Below are the mean nearest-neighbour distance and minimum direct gap for 14 films that contain oxygen, calculated with LDA as implemented in VASP 6.6.1.

| crystal | crystal structure | film | mean nearest-neighbour distance (Å) | minimum direct gap (eV) |
|---|---|---|---|---|
| ScAlCu2O4(11-20) | P-3m1 | 6.0 Å | 1.82 | 1.862 |
| MgZn3O4(11-20) | P3m1 | 8.0 Å | 1.90 | 1.685 |
| MgZnO2(110) | P4/mmm | 10.5 Å | 2.09 | 2.884 |
| MgZn2O3(11-20) | P3m1 | 8.0 Å | 1.90 | 1.746 |
| Li3AlGa2O6(100) | C2/m | 12.9 Å | 1.92 | 2.168 |
| Si2N2O(110) | Cmc2_1 | 4.7 Å | 1.63 | 3.539 |
| InCuO2(11-20) | P6_3/mmc | 4.9 Å | 1.86 | 0.364 |
| La2O3(0001) | P-3m1 | 5.9 Å | 2.39 | 4.032 |
| AlGaO3(001) | C2/m | 16.5 Å | 1.83 | 1.786 |
| ScAlO3(11-20) | R-3 | 10.0 Å | 1.89 | 3.707 |
| MgSnO3(0001) | R-3 | 9.3 Å | 1.97 | 3.288 |
| Ga2O3(100) | C2/m | 11.8 Å | 1.85 | 2.375 |
| Al2O3(0001) | R-3c | 6.5 Å | 1.77 | 5.009 |
| YClO(101) | P4/nmm | 6.6 Å | 2.32 | 4.298 |

There is no obvious connection between the mean nearest-neighbour distance and the minimum direct gap across these crystals. InCuO2(11-20) and ScAlO3(11-20) are close in mean nearest-neighbour distance (1.86 Å compared with 1.89 Å) while their minimum direct gap values, 0.364 eV and 3.707 eV, are well apart.